**Calculated formation energy, minimum direct gap and mean nearest-neighbour distance of crystals that contain zinc**

The following values of formation energy, minimum direct gap and mean nearest-neighbour distance were computed for 8 crystals that contain zinc. All calculations were performed with r2SCAN in VASP.

\begin{tabular}{lrrrr}
\hline
crystal & structure & formation energy (eV/atom) & minimum direct gap (eV) & mean nearest-neighbour distance (Å) \\
\hline
TiZnO3 & R-3 & -2.6920 & 3.514 & 1.91 \\
Zn2GeO4 & Cmmm & -1.6766 & 1.837 & 1.89 \\
ZnO & rock salt & -1.5566 & 2.932 & 2.14 \\
MgZn2CdS4 & Cm & -1.0848 & 2.532 & 2.38 \\
ZnHgSe2 & P3m1 & -0.5075 & 0.238 & 2.53 \\
Zn2Hg3Te4Se & Imm2 & -0.3437 & 0.152 & 2.66 \\
NaZn4As3 & P4/mmm & -0.3024 & 0.453 & 2.63 \\
ZnSnAs2 & I-42d & -0.2663 & 0.327 & 2.51 \\
\hline
\end{tabular}

Crystals with a larger mean nearest-neighbour distance are generally found to have a higher formation energy as well, although the trend is not followed in every case. If Zn2Hg3Te4Se is compared with ZnSnAs2, the tendency is seen to be reversed. The mean nearest-neighbour distance of Zn2Hg3Te4Se (2.66 Å) is larger than that of ZnSnAs2 (2.51 Å), whereas its formation energy (-0.3437 eV/atom) is lower than that of ZnSnAs2 (-0.2663 eV/atom). With mean nearest-neighbour distance values of 1.91 Å and 1.89 Å, TiZnO3 and Zn2GeO4 are nearly matched, but the formation energy of TiZnO3 (-2.6920 eV/atom) differs clearly from that of Zn2GeO4 (-1.6766 eV/atom). At one end of the range lies ZnSnAs2, whose formation energy of -0.2663 eV/atom is the highest in the table. At the other end lies TiZnO3, with -2.6920 eV/atom. If the crystals that contain oxygen are taken separately, 3 in number, their mean formation energy is found to be -1.9751 eV/atom, compared with -0.5009 eV/atom for the remainder.